Strontium-doped crystals: calculated distance to the site's neighbours and density of states near the Fermi level

The table below gives the distance to the site's neighbours and density of states near the Fermi level for 13 strontium-doped crystals. All values were obtained from PBEsol calculations carried out in the unnamed plane-wave code.

\begin{tabular}{lrrrr}
\hline
crystal & crystal structure & defect & mean distance to neighbours (Å) & DOS within 0.4 eV of the Fermi level (states/eV per atom) \\
\hline
La & fcc & Sr-doped, cell of 36 atoms & 3.7745 & 1.57 \\
KHg2 & Imma & Sr-doped, cell of 24 atoms & 3.7311 & 0.50 \\
Th3Y & Cu3Au type & Sr-doped, cell of 32 atoms & 3.5945 & 1.57 \\
La3Ag4Sn4 & Immm & Sr-doped, cell of 33 atoms & 3.3300 & 0.32 \\
BaPtSi3 & I4mm & Sr-doped, cell of 25 atoms & 3.3159 & 0.31 \\
RbIn2Au4 & I4/mcm & Sr-doped, cell of 28 atoms & 3.3139 & 0.34 \\
ThPt2 & cubic Laves & Sr-doped, cell of 24 atoms & 3.2490 & 0.68 \\
Ba7Ga4As9 & Pmmn & Sr-doped, cell of 40 atoms & 3.2197 & 0.08 \\
ThCu2Si2 & I4/mmm & Sr-doped, cell of 25 atoms & 3.1586 & 0.27 \\
LaInPd2 & P6\_3/mmc & Sr-doped, cell of 32 atoms & 3.1374 & 0.52 \\
LaTbCo4 & F-43m & Sr-doped, cell of 24 atoms & 3.0272 & 1.97 \\
MoP & WC type & Sr-doped, cell of 36 atoms & 2.6219 & 0.42 \\
MoN & P6\_3/mmc & Sr-doped, cell of 32 atoms & 2.3534 & 0.39 \\
\hline
\end{tabular}

Across the crystals listed, the distance to the site's neighbours gives no reliable indication of the density of states near the Fermi level. A comparison of Sr-doped La and Sr-doped KHg2 reveals a clear difference in density of states near the Fermi level (1.57 states/eV per atom and 0.50 states/eV per atom) despite nearly equal values of the distance to the site's neighbours (3.7745 Å and 3.7311 Å).